**Crystals that contain oxygen and their calculated density, mean nearest-neighbour distance and band gap**

Listed here are 7 crystals that contain oxygen with their density, mean nearest-neighbour distance and band gap, calculated at the PBE level using GPAW. The mean atomic mass is fixed by the formula of each crystal and is therefore not a calculated result.

| crystal | structure | density (g/cm³) | mean nearest-neighbour distance (Å) | mean atomic mass (u) | band gap (eV) |
|---|---|---|---|---|---|
| Pb6Te5O | C2/m | 7.9 | 2.94 | 158 | 0.633 |
| CuBiTeO | P4/nmm | 8.7 | 2.52 | 104 | 0.000 |
| BaSrCuTeO2 | P4mm | 5.8 | 2.50 | 75 | 0.000 |
| Zn2GeO4 | spinel | 5.9 | 1.90 | 38 | 1.236 |
| Ge2N2O | Imm2 | 4.4 | 1.82 | 38 | 2.412 |
| ZrSiGe2O8 | Pmmm | 5.3 | 1.89 | 33 | 1.284 |
| Fe2O3 | I4/mmm | 3.6 | 1.91 | 32 | 0.000 |

- Where one crystal has a larger mean nearest-neighbour distance than another, its band gap is in most cases smaller.
- Pb6Te5O does not fit this tendency: its mean nearest-neighbour distance is larger than that of BaSrCuTeO2 (2.94 Å against 2.50 Å), yet its band gap is larger (0.633 eV against 0.000 eV).
- The mean nearest-neighbour distance does not separate ZrSiGe2O8 and Fe2O3 (1.89 Å against 1.91 Å), but the band gap does, at 1.284 eV and 0.000 eV.

These calculations say nothing about whether every crystal listed can be made, and some exist only on paper.